r2SCAN+D3(BJ) calculations in the unnamed code gave the formation energy, band gap and effective hole mass listed here for 12 crystals that contain gallium. The mean atomic mass is not a calculated result but follows from the formula.

```
crystal        structure  formation energy (eV/atom)  mean atomic mass (u)  band gap (eV)  hole mass (mₑ)
AlGa2In3Sb6           Cm                       -0.19                   103            0.4           0.082
Ga4GeSb2Te         I-42m                       -0.22                    90            0.6           0.085
AlGa3Te10             P1                       -0.31                   108            0.7           0.309
Sc4GaN5             R-3m                       -1.86                    32            0.7           0.656
AlGaTe2             P3m1                       -0.43                    88            0.9           0.386
Ga7As6P               R3                       -0.46                    69            1.3           0.145
AlGa2In3Se3S3         Cm                       -0.72                    70            1.3           0.396
Al3Ga5Se8           P3m1                       -0.74                    66            1.4           0.426
Ga2InN3           Cmc2_1                       -0.50                    49            1.4           0.377
GaAg2BSe3S            P1                       -0.38                    71            1.7           0.753
LiGa2AgSe4           I-4                       -0.79                    71            1.9           0.491
Ga2SnI6               R3                       -0.79                   113            2.2           1.200
```

Crystals with a larger effective hole mass mostly have a larger band gap as well. Sc4GaN5 goes against this: its effective hole mass is larger than that of Ga2InN3 (0.656 mₑ against 0.377 mₑ), yet its band gap is smaller (0.7 eV against 1.4 eV). At the extremes of effective hole mass stand Ga2SnI6 with 1.200 mₑ and AlGa2In3Sb6 with 0.082 mₑ.

Such calculations cannot tell whether each of these crystals can be made. Some exist only on paper.